# Overview of density, volume per atom and formation energy in crystals of three elements

Below are the density, volume per atom and formation energy of 8 crystals of three elements. Every value was computed with PBEsol using VASP.

```
crystal            density (g/cm³)  volume per atom (Å³)  formation energy (eV/atom)
WSiO4 (I4_1md)                 8.1                   9.4                     -2.2020
K2W3O9 (P-3m1)                 7.3                  12.6                     -2.2673
CuAg2Br3 (P-3m1)               6.8                  21.2                     -0.3126
InCuSe2 (P3m1)                 5.8                  24.1                     -0.3495
TaVAl6 (Cmmm)                  5.4                  15.1                     -0.2955
V4AlC3 (P6_3/mmc)              5.4                  10.2                     -0.5988
Cr2SbCl (R-3m)                 5.4                  20.1                      0.2032
ScInN2 (Pna2_1)                5.3                  14.8                     -0.8909
```

There is a general tendency here: where the volume per atom is larger, the formation energy is usually higher as well. One exception is InCuSe2 against TaVAl6: InCuSe2 has the larger volume per atom (24.1 Å³ against 15.1 Å³), yet its formation energy is lower, at -0.3495 eV/atom compared with -0.2955 eV/atom. The formation energy ranges from -2.2673 eV/atom for K2W3O9 up to 0.2032 eV/atom for Cr2SbCl.